The values in the following table are the band gap on the k-point mesh and net spin moment per atom of 10 crystals of space group Cmmm. I obtained them from r2SCAN calculations carried out in VASP 6.6.1. The structures used here had been relaxed beforehand with PBE+U, not with the method of the calculations themselves. Zero stands for any gap under 0.1 eV. The mean atomic mass in the table is not a result of the calculations. It follows directly from the formula.

| crystal | gap on the k-point mesh (eV) | net moment per atom (μB) | mean atomic mass (u) |
|---|---|---|---|
| NaCrCu4F12 | 0.00 | 0.389 | 31 |
| LiCr2Cu3F12 | 0.00 | 0.222 | 29 |
| Ba2MnCu2O5 | 0.00 | 0.484 | 54 |
| Sr2CoBi2O6 | 0.00 | 0.032 | 68 |
| Sr4VMoO8 | 0.00 | 0.214 | 45 |
| K2YV5O15 | 0.23 | 0.000 | 29 |
| Ca4NbVO8 | 0.48 | 0.000 | 31 |
| K2Nb5FeO15 | 1.37 | 0.218 | 36 |
| Sr4NbCoO8 | 1.44 | 0.000 | 45 |
| Ba4TaCrO8 | 2.34 | 0.000 | 65 |

The 3 crystals that contain copper have a mean band gap on the k-point mesh of 0.00 eV. The others average 0.84 eV. I see a general tendency for the net spin moment per atom to be smaller in crystals whose band gap on the k-point mesh is larger. Compare K2Nb5FeO15 and Sr2CoBi2O6. Although the band gap on the k-point mesh of K2Nb5FeO15 (1.37 eV) is larger than that of Sr2CoBi2O6 (0.00 eV), the net spin moment per atom of K2Nb5FeO15 (0.218 μB) is larger than that of Sr2CoBi2O6 (0.032 μB).